**Crystals that contain niobium compared by mean nearest-neighbour distance, formation energy and density**

The table lists the mean nearest-neighbour distance, formation energy and density of 15 crystals that contain niobium, calculated with SevenNet-l3i5 in SevenNet 0.13.0. Unlike the other columns, the mean atomic mass follows directly from the formula.

| crystal | structure | mean nearest-neighbour distance (Å) | mean atomic mass (u) | formation energy (eV/atom) | density (g/cm³) |
|---|---|---|---|---|---|
| Zr2Nb2ReW | C2/m | 2.8822 | 123.1 | −0.171 | 10.58 |
| ZrNbMo2 | P2/m | 2.7588 | 94.0 | 0.019 | 8.78 |
| Nb6InPt | P-4m2 | 2.6753 | 108.4 | −0.197 | 9.87 |
| Nb6AlIn | Pm-3 | 2.6378 | 87.4 | −0.086 | 7.90 |
| TiNb3Se8 | C2/m | 2.5772 | 79.9 | −0.726 | 5.91 |
| TiNb3S8 | C2/m | 2.4343 | 48.6 | −0.928 | 3.94 |
| Zr2NbCN2 | Imm2 | 2.2580 | 52.6 | −1.270 | 7.20 |
| Nb3CN2 | P-6m2 | 2.2571 | 53.1 | −0.737 | 7.77 |
| TaNbCN | C2 | 2.2456 | 75.0 | −0.613 | 10.94 |
| HfTi3NbN5 | R3m | 2.1585 | 48.5 | −1.593 | 7.80 |
| LaNbPb2O6 | Pmm2 | 2.1032 | 74.2 | −2.160 | 6.75 |
| NbO2 | I4_1/amd | 2.0398 | 41.6 | −2.403 | 5.52 |
| TiNb3O8 | C2/m | 2.0286 | 37.9 | −2.550 | 5.28 |
| NbNO | I4_1md | 1.9761 | 41.0 | −1.585 | 4.99 |
| Ta2NbTl3B2O12 | Amm2 | 1.8730 | 64.1 | −2.258 | 7.65 |

The table shows a tendency for the mean atomic mass to increase with the density. HfTi3NbN5 and TiNb3Se8 go against this tendency: HfTi3NbN5 has the higher density (7.80 g/cm³ against 5.91 g/cm³), yet its mean atomic mass is lower (48.5 u against 79.9 u).

We compare the two factors of the density. The mean atomic mass of TiNb3Se8 is higher, which raises its density, but its volume per atom of 22.452 Å³ exceeds the 10.322 Å³ of HfTi3NbN5 by enough that TiNb3Se8 is still the less dense crystal. Nearly equal densities, 7.90 g/cm³ for Nb6AlIn and 7.80 g/cm³ for HfTi3NbN5, come with mean atomic masses that differ clearly, 87.4 u and 48.5 u. We split the table: the 4 crystals that contain titanium average 5.73 g/cm³ in density, the others 8.00 g/cm³. The series TiNb3O8 5.28 g/cm³, TiNb3S8 3.94 g/cm³, TiNb3Se8 5.91 g/cm³ replaces one element by the next member of its group, and the density changes direction along the way.